Below are the gap between filled and empty levels and maximum shift of a host atom of 10 point defects in crystals that contain mercury, all computed with PBEsol using VASP 6.6.1.

```
crystal      crystal structure                                                                                          defect  gap between filled and empty levels (eV)  max. shift of a host atom (Å)
KHgAs                 P6_3/mmc                                                                H interstitial, cell of 25 atoms                                     0.000                            0.1
CdHgPI                    Pmm2                                                                     I vacancy, cell of 31 atoms                                     0.000                            0.3
ZnHg2Te2S                 Imm2                                                              Te-on-S antisite, cell of 30 atoms                                     0.000                            0.3
HgCdTe2                   P3m1                                            Te vacancy (next to 1 Cd and 3 Hg), cell of 35 atoms                                     0.288                            0.9
ZnHg4Te5                   R3m                                                      Hg vacancy (site 3 of 4), cell of 29 atoms                                     0.000                            0.3
HgZnTe2                    R3m  Te vacancy (next to 3 Hg and 1 Zn), +2.4% biaxial strain in the (0001) plane, cell of 27 atoms                                     0.582                            0.9
ZnCdHgTe3                 P3m1                                            Te vacancy (next to 3 Hg and 1 Zn), cell of 23 atoms                                     0.722                            1.4
BaHg2Si2Se7                 Pc                                                               Ba interstitial, cell of 25 atoms                                     0.845                            4.5
Cd2HgTe2Se                P3m1                                                             Hg-on-Se antisite, cell of 24 atoms                                     0.019                            0.3
Ga2HgSe4                   I-4                                                      Ga vacancy (site 2 of 2), cell of 34 atoms                                     0.000                            0.8
```

A larger maximum shift of a host atom tends to go with a larger gap between filled and empty levels. The Ga vacancy in Ga2HgSe4 goes against this: its maximum shift of a host atom is larger than that of the Hg-on-Se antisite in Cd2HgTe2Se (0.8 Å against 0.3 Å), yet its gap between filled and empty levels is smaller (0.000 eV against 0.019 eV).